# Calculated longitudinal speed of sound and mean nearest-neighbour distance of crystals of space group P4/mmm

For 10 crystals of space group P4/mmm, the table gives the longitudinal speed of sound and mean nearest-neighbour distance as calculated with PBE in the unnamed plane-wave code.

| crystal | longitudinal speed of sound (km/s) | mean nearest-neighbour distance (Å) |
|---|---|---|
| BaSrGe2O6 | 6.72 | 2.10 |
| TiWC2 | 7.67 | 2.16 |
| KTa2AgO6 | 6.35 | 2.17 |
| KLaSn2O6 | 6.41 | 2.21 |
| ScHfN2 | 7.21 | 2.26 |
| BaSnSO2 | 5.32 | 2.39 |
| TaAlCo2 | 5.56 | 2.53 |
| YAlIn2 | 4.04 | 3.19 |
| La2MgZn | 3.60 | 3.34 |
| RbKBr2 | 2.63 | 3.55 |

As a tendency, the longitudinal speed of sound is lower in those crystals whose mean nearest-neighbour distance is larger. ScHfN2 and KTa2AgO6 depart from this pattern. The mean nearest-neighbour distance is larger for ScHfN2 (2.26 Å) than for KTa2AgO6 (2.17 Å), yet the longitudinal speed of sound of ScHfN2, at 7.21 km/s, is higher than the 6.35 km/s found for KTa2AgO6.